### Molybdenum-doped crystals: maximum gap near the Fermi level and substitution energy

This table holds 6 molybdenum-doped crystals. For each one it gives the maximum gap near the Fermi level and substitution energy, as calculated with r2SCAN+D3(BJ) in the unnamed plane-wave code.

```
crystal    crystal structure                      defect  max. gap near the Fermi level (eV)  substitution energy (eV)
W2Se3S                  P3m1  Mo-doped, cell of 24 atoms                               0.966                     -0.33
NbS3                     P-1  Mo-doped, cell of 32 atoms                               0.302                      2.04
Ba2LaTaO6                R-3  Mo-doped, cell of 40 atoms                               2.387                      4.12
LaYNb2O8                  C2  Mo-doped, cell of 24 atoms                               2.538                      3.26
YTaO4                   C2/c  Mo-doped, cell of 24 atoms                               2.380                      3.86
GaP              zinc blende  Mo-doped, cell of 32 atoms                               0.424                      2.44
```

Of all crystals here, Mo-doped LaYNb2O8 has the largest maximum gap near the Fermi level. Its value is 2.538 eV. The smallest maximum gap near the Fermi level belongs to Mo-doped NbS3, with 0.302 eV. The substitution energy and the maximum gap near the Fermi level tend to rise together. A higher substitution energy usually comes with a larger maximum gap near the Fermi level. Among the departures from this tendency is Mo-doped NbS3. Its substitution energy of 2.04 eV exceeds the -0.33 eV of Mo-doped W2Se3S, whereas its maximum gap near the Fermi level (0.302 eV) is smaller than the 0.966 eV found for Mo-doped W2Se3S. The maximum gap near the Fermi level averages 2.435 eV over the 3 crystals that contain oxygen. Over the other crystals it averages 0.564 eV. We treat the defects as neutral. Atoms are exchanged with the pure elements in the energies given.